**Table of mean nearest-neighbour distance and density of states near the Fermi level for crystals of two elements**

Here are 9 crystals of two elements with their mean nearest-neighbour distance and density of states near the Fermi level. The values come from MS-PBEl calculations run in VASP 6.6.1. Mean atomic mass comes from the formula alone, not from the calculations.

\begin{tabular}{lrrrr}
\hline
crystal & structure & mean nearest-neighbour distance (Å) & DOS within 0.2 eV of the Fermi level (states/eV per atom) & mean atomic mass (u) \\
\hline
Au5Sn & R32 & 2.90 & 0.3 & 183.9 \\
AlPt4 & I4/m & 2.72 & 1.1 & 161.5 \\
ZrTe & Pnma & 2.87 & 0.4 & 109.4 \\
Ru3As & Pm-3n & 2.49 & 1.6 & 94.5 \\
Co3As & Pm-3n & 2.33 & 0.7 & 62.9 \\
Fe3As & Pm-3n & 2.37 & 0.6 & 60.6 \\
AlNi4 & I4/m & 2.44 & 1.4 & 52.4 \\
V2Al & I4/mmm & 2.58 & 0.9 & 43.0 \\
MoO2 & P4\_2/mnm & 2.01 & 0.2 & 42.6 \\
\hline
\end{tabular}

There is a rough trend. A higher mean atomic mass usually comes with a larger mean nearest-neighbour distance. This does not hold for Co3As and V2Al, though: the mean atomic mass of Co3As is higher (62.9 u compared with 43.0 u), yet its mean nearest-neighbour distance is smaller than that of V2Al (2.33 Å compared with 2.58 Å). The largest mean nearest-neighbour distance belongs to Au5Sn (2.90 Å), the smallest to MoO2 (2.01 Å). The mean atomic mass hardly differs between V2Al (43.0 u) and MoO2 (42.6 u), yet the mean nearest-neighbour distance does: 2.58 Å against 2.01 Å.